# The degree of spin polarisation near the Fermi level, maximum atomic spin moment and Fermi velocity of crystals that contain cobalt, as calculated

For 11 crystals that contain cobalt, the degree of spin polarisation near the Fermi level, maximum atomic spin moment and Fermi velocity were calculated with PBEsol, using Quantum ESPRESSO 7.5, and are collected in the following table. The mean atomic mass in the table was not calculated but follows from the formula of each crystal.

| crystal | structure | degree of spin polarisation (%) | max. spin moment of an atom (μB) | mean Fermi velocity (×10⁵ m/s) | mean atomic mass (u) |
|---|---|---|---|---|---|
| MnCoPdPt | Pmmm | 23 | 3.330 | 2.745 | 103.84 |
| CoPt | WC type | 63 | 1.974 | 3.827 | 127.01 |
| Co2PtRh | R-3m | 49 | 1.955 | 3.420 | 103.96 |
| HfCoNiRu | F-43m | 66 | 1.857 | 1.853 | 99.30 |
| CoNi2 | P-3m1 | 74 | 1.761 | 3.151 | 58.77 |
| Co2CuAg | R3m | 45 | 1.756 | 4.981 | 72.32 |
| CoCu2Ag | R-3m | 57 | 1.716 | 4.188 | 73.47 |
| CoCu3 | P4/mmm | 58 | 1.692 | 3.782 | 62.39 |
| VCo2Sn | Heusler | 44 | 1.069 | 1.466 | 71.88 |
| BeCoNiGe | F-43m | 19 | 0.517 | 3.783 | 49.82 |
| Co3Mo | Cu3Au type | 3 | 0.208 | 2.423 | 68.19 |

The maximum atomic spin moment is largest for MnCoPdPt (3.330 μB) and smallest for Co3Mo (0.208 μB). A tendency can be seen for the mean atomic mass to be higher where the maximum atomic spin moment is larger. An exception is seen with CoNi2 and VCo2Sn: CoNi2 has the larger maximum atomic spin moment (1.761 μB against 1.069 μB), yet its mean atomic mass (58.77 u) is lower than that of VCo2Sn (71.88 u).